Table of lattice parameter c and volume per atom, crystals of space group P6_3/m that contain tellurium

This table covers 6 crystals of space group P6_3/m that contain tellurium. The columns give lattice parameter c and volume per atom, calculated with PBE in GPAW.

```
crystal   c (Å)  volume per atom (Å³)
Sb3Te4     4.30                  34.4
V3Te4      3.55                  23.4
InMo3Te3   4.60                  26.2
Ta3Te4     3.61                  26.2
Nb3Te4     3.64                  26.2
TlMo3Te3   4.61                  26.9
```

The lattice parameter c is largest for TlMo3Te3 (4.61 Å) and smallest for V3Te4 (3.55 Å). A larger volume per atom mostly goes with a larger lattice parameter c.

Sb3Te4 does not follow this. Its volume per atom is larger than that of InMo3Te3, 34.4 Å³ against 26.2 Å³. Yet its lattice parameter c is smaller: 4.30 Å against 4.60 Å. Series with one element moving down a group: V3Te4 3.55 Å, Nb3Te4 3.64 Å, Ta3Te4 3.61 Å. The lattice parameter c does not change in one direction throughout.

The volumes here come from PBE. They are usually slightly larger than measured, and the densities slightly lower.